The table below lists 14 crystals of space group Imma that contain oxygen. For each crystal it gives the maximum atomic spin moment and lattice parameter a. All values were calculated with PBE+U in VASP.

| crystal | max. spin moment of an atom (μB) | a (Å) |
|---|---|---|
| V2Cu2PtO7 | 0.00 | 6.44 |
| LiVCuO4 | 0.58 | 5.71 |
| LaV2BiO7 | 1.04 | 7.28 |
| NaTiNiO4 | 1.42 | 5.95 |
| Y2VSbO7 | 1.88 | 7.26 |
| MgCrCdO4 | 2.36 | 6.09 |
| CoNiSnO4 | 2.70 | 6.07 |
| Ba2InCoO5 | 2.86 | 6.00 |
| Li2CrCoO4 | 2.90 | 5.78 |
| VZnCrO4 | 2.93 | 6.03 |
| NaMnNiO4 | 3.18 | 5.89 |
| AlGaFeO4 | 3.73 | 5.79 |
| Y2MnAsO7 | 3.90 | 6.97 |
| Mn2SnO4 | 4.60 | 6.31 |

Does the maximum atomic spin moment depend on the lattice parameter a here? The table gives no clear sign of it.